Selected films with (11-20) faces and their calculated ionisation energy, electron affinity and minimum direct gap

Listed below are 18 films with (11-20) faces together with their ionisation energy, electron affinity and minimum direct gap. These quantities were computed with PBE, and the calculations were run in CP2K 2026.2. The atomic positions and cell shapes were taken from earlier relaxations carried out with r2SCAN.

| crystal | crystal structure | film | ionisation energy (eV) | electron affinity (eV) | minimum direct gap (eV) |
|---|---|---|---|---|---|
| Al2O3(11-20) | R3m | 6.0 Å | 6.558 | 2.4 | 4.127 |
| LuGaO3(11-20) | R3c | 8.1 Å | 6.388 | 3.8 | 2.550 |
| MgSiN2(11-20) | R-3m | 5.7 Å | 4.842 | 2.6 | 2.281 |
| Si2GeSn(11-20) | P3m1 | 8.2 Å, H-capped | 4.551 | 3.1 | 1.880 |
| SiGe(11-20) | P-6m2 | 11.7 Å, H-capped | 4.521 | 3.4 | 1.662 |
| Al3AsPN(11-20) | P3m1 | 3.7 Å | 5.663 | 4.0 | 1.657 |
| Si3Ge2Sn(11-20) | P3m1 | 6.0 Å, H-capped | 4.738 | 3.2 | 1.491 |
| CdPbSeS(11-20) | P3m1 | 4.1 Å | 5.245 | 4.5 | 1.433 |
| GaIn4P5(11-20) | R3m | 8.2 Å | 5.276 | 3.9 | 1.399 |
| Hg5Te2S3(11-20) | R3m | 8.8 Å | 5.174 | 4.1 | 1.044 |
| Rb2PdC2(11-20) | P-3m1 | 8.0 Å | 2.647 | 1.9 | 1.020 |
| AlGaIn3Sb5(11-20) | R3m | 9.0 Å | 4.582 | 3.8 | 0.947 |
| BaAgBi(11-20) | P6_3/mmc | 4.9 Å | 3.634 | 2.8 | 0.847 |
| MgCdS2(11-20) | R-3m | 11.4 Å | 5.197 | 4.4 | 0.807 |
| SrAgAs(11-20) | P6_3/mmc | 4.4 Å | 3.768 | 3.1 | 0.640 |
| Na2PdC2(11-20) | P-3m1 | 6.7 Å | 3.963 | 3.4 | 0.516 |
| Rb2PtC2(11-20) | P-3m1 | 8.2 Å | 2.302 | 1.9 | 0.509 |
| LiNbO2(11-20) | P6_3/mmc | 7.2 Å | 3.036 | 2.6 | 0.415 |

The largest minimum direct gap in the table belongs to Al2O3(11-20), with 4.127 eV. The smallest minimum direct gap is that of LiNbO2(11-20), with 0.415 eV. The table shows a tendency for the ionisation energy to increase along with the minimum direct gap, such that crystals with a larger minimum direct gap mostly have a higher ionisation energy. One deviation concerns SiGe(11-20) and MgCdS2(11-20). The minimum direct gap is larger for SiGe(11-20), at 1.662 eV against 0.807 eV, but the ionisation energy of SiGe(11-20), 4.521 eV, is lower than that of MgCdS2(11-20), 5.197 eV. A comparison of averages gives a mean minimum direct gap of 2.364 eV for the 3 crystals that contain oxygen, against 1.209 eV for all other entries.